Table of formation energy, density and lattice parameter a for crystals of space group P-6m2 that contain nitrogen

The table below lists the formation energy, density and lattice parameter a of 7 crystals of space group P-6m2 that contain nitrogen, all of which I calculated with rVV10 in Quantum ESPRESSO.

| crystal | formation energy (eV/atom) | density (g/cm³) | a (Å) |
|---|---|---|---|
| In2PN | 0.67 | 4.508 | 4.021 |
| Al2B2SbN3 | 1.97 | 3.384 | 3.803 |
| BSbN2 | 1.44 | 5.297 | 3.388 |
| AlN | -1.12 | 2.631 | 3.159 |
| B2PN | 0.10 | 2.165 | 2.934 |
| TaVN2 | -1.16 | 10.710 | 2.887 |
| BN | -1.34 | 2.272 | 2.520 |

I find the highest formation energy for Al2B2SbN3 and the lowest for BN, at 1.97 eV/atom and -1.34 eV/atom respectively. A larger lattice parameter a mostly goes with a higher formation energy in this table. In2PN has a larger lattice parameter a than Al2B2SbN3 (4.021 Å against 3.803 Å), yet its formation energy is lower: 0.67 eV/atom against 1.97 eV/atom.